### Calculated maximum shift of a host atom and outward shift of the neighbours for point defects in crystals that contain oxygen

For 16 point defects in crystals that contain oxygen, we compute the maximum shift of a host atom and outward shift of the neighbours with MACE-MPA-0, using MACE 0.3.16, and collect the results in the table below.

| crystal | crystal structure | defect | max. shift of a host atom (Å) | mean outward shift of neighbours (Å) |
|---|---|---|---|---|
| SrHfMoO6 | F-43m | Sr vacancy, cell of 35 atoms | 0.2 | 0.117 |
| MgCoGeO4 | Imma | O vacancy (next to 1 Co, 1 Ge and 2 Mg), cell of 27 atoms | 0.3 | 0.043 |
| CsInO2 | P6_3/mmc | O vacancy, cell of 31 atoms | 0.1 | 0.072 |
| BaAl2B2O7 | R32 | Ba vacancy, cell of 47 atoms | 0.1 | 0.122 |
| Zn2CdO3 | P6_3mc | Zn vacancy (site 2 of 2), cell of 35 atoms | 0.5 | 0.344 |
| Li2TiO3 | C2/c | O vacancy (site 1 of 2), cell of 35 atoms | 0.3 | 0.197 |
| LiMg6MnO8 | P4/mmm | O vacancy (next to 4 Mg and 2 Mn), cell of 31 atoms | 0.1 | 0.100 |
| K2TaNbO6 | Fm-3m | Nb vacancy, cell of 39 atoms | 0.1 | 0.073 |
| Al2SiO5 | Pnma | Al vacancy (4-fold site), cell of 31 atoms | 0.1 | 0.084 |
| CrBiO3 | R32 | O vacancy (2-fold site), cell of 29 atoms | 0.5 | 0.199 |
| Mg3Zn2CdO6 | Cm | Mg-on-Zn antisite (site 2 of 2), cell of 36 atoms | 0.0 | −0.019 |
| Zr4O | Pm-3m | O vacancy, cell of 39 atoms | 0.0 | −0.004 |
| Si3GeO8 | C2/m | O vacancy (site 1 of 3), cell of 35 atoms | 0.2 | 0.016 |
| Mg2GeSnO6 | R3 | Mg vacancy (site 1 of 2), cell of 39 atoms | 0.2 | 0.113 |
| K2NbSbO6 | Pmm2 | K vacancy, cell of 39 atoms | 0.1 | 0.044 |
| ScGa2InO6 | R3 | Ga vacancy (site 1 of 2), cell of 39 atoms | 0.2 | 0.199 |

Most crystals follow one pattern here: the larger the outward shift of the neighbours, the larger the maximum shift of a host atom. The trend breaks for the Ba vacancy in BaAl2B2O7 and the O vacancy in MgCoGeO4. Although the outward shift of the neighbours of the Ba vacancy in BaAl2B2O7 is larger (0.122 Å, compared with 0.043 Å for the O vacancy in MgCoGeO4), the maximum shift of a host atom of the Ba vacancy in BaAl2B2O7 is smaller (0.1 Å, compared with 0.3 Å). Of all the crystals here, the Zn vacancy in Zn2CdO3 shows the largest outward shift of the neighbours, at 0.344 Å, while the Mg-on-Zn antisite in Mg3Zn2CdO6 shows the smallest outward shift of the neighbours, at −0.019 Å.